### Maximum atomic spin moment and maximum gap near the Fermi level computed for a set of point defects in crystals that contain sulfur

Each of the 8 point defects in crystals that contain sulfur in the table was calculated with LDA in SIESTA, and the table gives the resulting maximum atomic spin moment and maximum gap near the Fermi level. Structural relaxation was carried out in advance with PBE, and the values were calculated for those structures.

| crystal | crystal structure | defect | max. spin moment of an atom (μB) | max. gap near the Fermi level (eV) |
|---|---|---|---|---|
| MnZnS2 | Cm | Mg-doped, cell of 32 atoms | 4.265 | 1.1 |
| Mg2ZnCdS4 | I-42m | Cu-doped, +1.2% biaxial strain in the (001) plane, cell of 32 atoms | 0.324 | 1.8 |
| Zn2HgS3 | P6_3mc | Hg-on-S antisite (next to 4 Zn), cell of 36 atoms | 0.000 | 0.8 |
| SnS2 | Fd-3m | Sn vacancy, cell of 47 atoms | 0.564 | 0.4 |
| ZnS | P6_3mc | Sb-doped, cell of 32 atoms | 0.468 | 1.2 |
| CsLiSO4 | P6_3 | S vacancy, cell of 27 atoms | 1.450 | 2.3 |
| AlInS3 | R-3 | In vacancy, cell of 29 atoms | 0.475 | 0.8 |
| Mg2C2S3O3 | C2 | N-doped, cell of 30 atoms | 0.446 | 2.2 |

The maximum atomic spin moment and the maximum gap near the Fermi level vary largely independently of one another across the table.